Computed Young's modulus, elastic constant C13 and maximum zone-centre phonon frequency without LO shift for crystals that contain aluminium

Using MACE-MPA-0+D3(BJ) in MACE 0.3.16, Young's modulus, elastic constant C13 and maximum zone-centre phonon frequency without LO shift were calculated for 17 crystals that contain aluminium, and the table gives the results.

```
crystal     structure  Young's modulus (GPa)  C13 (GPa)  max. phonon at Γ, no LO shift (cm⁻¹)
LaAlTe3          P3m1                     27         12                                 358.4
Al2TeSe           R3m                     41         16                                 402.6
AlFeBi2O6          R3                    142         45                                 609.1
Al2GaInSb4      P-42m                     60         45                                 300.2
Mg2AlAgSe4      I-42m                     43         47                                 347.9
AlGaSe3           R32                     70         47                                 287.1
Al5InP6          P3m1                    103         51                                 453.1
Al5As3P2          R3m                     99         58                                 435.7
AlGa4As5        I-4m2                     94         61                                 351.4
Al3GaS6            R3                    114         62                                 389.0
AlGa4P5         I-4m2                    105         69                                 445.5
AlGaIn3N5         R3m                    138         75                                 761.0
Al3GaIn2N6       P31m                    226         91                                 727.6
YAlGa2O6           R3                    203         94                                 704.2
BaTiAl2O6      P4/mmm                    238        101                                 922.9
ScAlIn2N4       P-42m                    132        114                                 643.0
ScAl5N6           R32                    275        132                                 754.0
```

Of the crystals in the table, BaTiAl2O6 has the highest maximum zone-centre phonon frequency without LO shift, 922.9 cm⁻¹, and AlGaSe3 the lowest maximum zone-centre phonon frequency without LO shift, 287.1 cm⁻¹. Crystals with a higher maximum zone-centre phonon frequency without LO shift mostly have a higher Young's modulus as well, though not without exceptions.

Against the trend, the Young's modulus of LaAlTe3 (27 GPa) is lower than that of AlGaSe3 (70 GPa), even though the maximum zone-centre phonon frequency without LO shift of LaAlTe3 is higher, 358.4 cm⁻¹ against 287.1 cm⁻¹. The maximum zone-centre phonon frequency without LO shift hardly separates AlGaIn3N5 (761.0 cm⁻¹) from ScAl5N6 (754.0 cm⁻¹). Their Young's modulus, however, does: 138 GPa for AlGaIn3N5 and 275 GPa for ScAl5N6. The 3 crystals that contain oxygen have a mean maximum zone-centre phonon frequency without LO shift of 745.4 cm⁻¹, the others one of 475.5 cm⁻¹.